## Data on maximum gap near the Fermi level and change in volume per atom for point defects in crystals that contain zirconium

For each of 10 point defects in crystals that contain zirconium, the table gives maximum gap near the Fermi level and change in volume per atom. The values come from calculations with PBE, carried out in VASP 6.6.1.

```
crystal,crystal structure,defect,max. gap near the Fermi level (eV),change in volume (%)
ZrHfSi2O8,I-4m2,25% B,4.211,-2.4
Sr2ZrHfO6,I4/m,"K-doped, cell of 40 atoms",3.839,0.7
Ba2ZrHfO6,Fm-3m,"Cs-doped, cell of 40 atoms",3.374,0.6
ZrHfGe2O8,I-4,"Nb-doped, cell of 24 atoms",3.190,2.0
ZrHf2TiO8,Pm,"Cl-doped, cell of 24 atoms",2.920,-1.8
ZrO2,P2_1/c,"N-doped, cell of 24 atoms",2.789,0.6
Zr2SeO3,Pmm2,"Nb-doped, cell of 24 atoms",1.322,-1.2
ZrPtSi,half-Heusler,"Nb-doped, cell of 24 atoms",1.285,-0.8
Zr2Pt2SiGe,R3m,"Au-doped, cell of 24 atoms",1.148,0.8
BaSrZrTiO6,F-43m,"Fe-doped, cell of 40 atoms",0.864,-1.9
```

The maximum gap near the Fermi level is largest for ZrHfSi2O8 with 25% B (4.211 eV) and smallest for Fe-doped BaSrZrTiO6 (0.864 eV). Sorting the entries by change in volume per atom does not bring the maximum gap near the Fermi level into any clear order.